### Crystals of three elements: computed transverse speed of sound, Poisson's ratio and elastic constant C12

For 11 crystals of three elements, the transverse speed of sound, Poisson's ratio and elastic constant C12 given here come from EAM calculations run in LAMMPS.

```
crystal	structure	transverse speed of sound (km/s)	Poisson's ratio	C12 (GPa)
Fe3PdPt3	R3	1.88	0.39	186.80
FeNiPt2	P3m1	1.82	0.38	191.82
Ni3PdPt4	P4mm	1.94	0.37	196.73
Fe2PdPt	P4/mmm	2.05	0.37	171.88
Ti2CoCu	P4/nmm	2.37	0.36	112.75
Fe2Co7Pt	P3m1	2.24	0.36	159.40
Fe4Co3Ni	I4/mmm	2.71	0.34	56.33
Fe2CoNi2	R3m	2.52	0.34	110.53
TiTaCu	P4/nmm	2.00	0.33	93.77
Ta5CoMo4	P4/mmm	2.39	0.33	166.88
AlFeNi6	P4/mmm	2.80	0.31	56.20
```

The elastic constant C12 of Ni3PdPt4, 196.73 GPa, is the highest elastic constant C12 listed, while that of AlFeNi6, 56.20 GPa, is the lowest elastic constant C12. In general, the elastic constant C12 is higher where the Poisson's ratio is higher. Compare Fe3PdPt3 with Ni3PdPt4: the Poisson's ratio is 0.39 against 0.37, while the elastic constant C12 is 186.80 GPa against 196.73 GPa, so the elastic constant C12 of Fe3PdPt3 is lower despite its higher Poisson's ratio. Another counterexample comes from Ti2CoCu, whose Poisson's ratio (0.36) is higher than that of Ta5CoMo4 (0.33). Its elastic constant C12, however, is lower, at 112.75 GPa versus 166.88 GPa for Ta5CoMo4. Averaged over the 5 crystals that contain platinum, the elastic constant C12 is 181.33 GPa, compared with 99.41 GPa for the rest.